Effective hole masses of crystals that contain indium

The following table summarizes the effective hole masses of 9 crystals that contain indium, as calculated with FLEUR MaX-R8.1 at the LDA level. The structures used here were obtained from a preceding relaxation with PBEsol. Unlike the other columns, the mean atomic mass is determined by the composition alone and was not calculated.

| crystal | mean atomic mass (u) | hole mass (mₑ) |
|---|---|---|
| InBr (Cmcm) | 97.36 | 0.24 |
| Sc2AlInN4 (Pmmm) | 35.97 | 0.38 |
| ScInN2 (R-3m) | 46.95 | 0.40 |
| Sc2AlInN4 (Cm) | 35.97 | 0.51 |
| ScInN2 (Pmmn) | 46.95 | 0.57 |
| AlIn4N5 (I4/mmm) | 55.63 | 0.60 |
| InGaZnO4 (R3m) | 44.85 | 1.04 |
| ZnAlInO4 (R3m) | 38.74 | 2.21 |
| InCuO2 (P6_3/mmc) | 52.59 | 2.61 |

Of all entries, InCuO2 shows the largest effective hole mass (2.61 mₑ) and InBr the smallest (0.24 mₑ). The effective hole mass does not vary in any systematic way with the mean atomic mass for these crystals.